Below are outward shift of the neighbours, maximum shift of a host atom and defect formation energy of 11 point defects in crystals that contain iodine. All values were calculated with PBEsol in VASP 6.6.1.

| crystal | crystal structure | defect | mean outward shift of neighbours (Å) | max. shift of a host atom (Å) | defect formation energy (eV) |
|---|---|---|---|---|---|
| Ba2SbI | P3m1 | Sb-on-I antisite, cell of 36 atoms | -0.1 | 0.14 | 3.9 |
| Cu2AuI3 | P3m1 | I vacancy (site 3 of 6), cell of 35 atoms | 0.7 | 1.00 | 3.2 |
| MgScSe2I | I-4m2 | I vacancy, cell of 24 atoms | 0.2 | 0.22 | 3.0 |
| CrH12IN4Cl2 | C2/m | N-on-Cl antisite, cell of 40 atoms | -0.2 | 0.42 | 2.6 |
| Tl3IBr2 | P-6m2 | Tl vacancy (next to 3 Br and 3 I), cell of 23 atoms | 0.1 | 0.32 | 1.6 |
| Cd2PI | P3m1 | P vacancy, cell of 35 atoms | -0.4 | 2.50 | 0.7 |
| Na3Ag3I2O2 | P-4m2 | Ag vacancy (10-fold site), cell of 29 atoms | 0.1 | 0.14 | 0.7 |
| Au2S3I | R-3m | I vacancy, cell of 23 atoms | 0.0 | 0.04 | 0.0 |
| KNaI2 | R-3m | K-on-Na antisite, cell of 28 atoms | 0.2 | 0.16 | -0.4 |
| Rb2IBr | P4/mmm | Br-on-I antisite, cell of 32 atoms | -0.1 | 0.10 | -0.5 |
| KLiAgI3 | Pmm2 | K-on-Ag antisite, cell of 24 atoms | 0.4 | 0.62 | -1.9 |

In this set, defect formation energy does not follow maximum shift of a host atom in any clear way. Defect formation energy is highest for the Sb-on-I antisite in Ba2SbI (3.9 eV) and lowest for the K-on-Ag antisite in KLiAgI3 (-1.9 eV).

Neutral defects only. Energies assume exchange of atoms with the pure elements.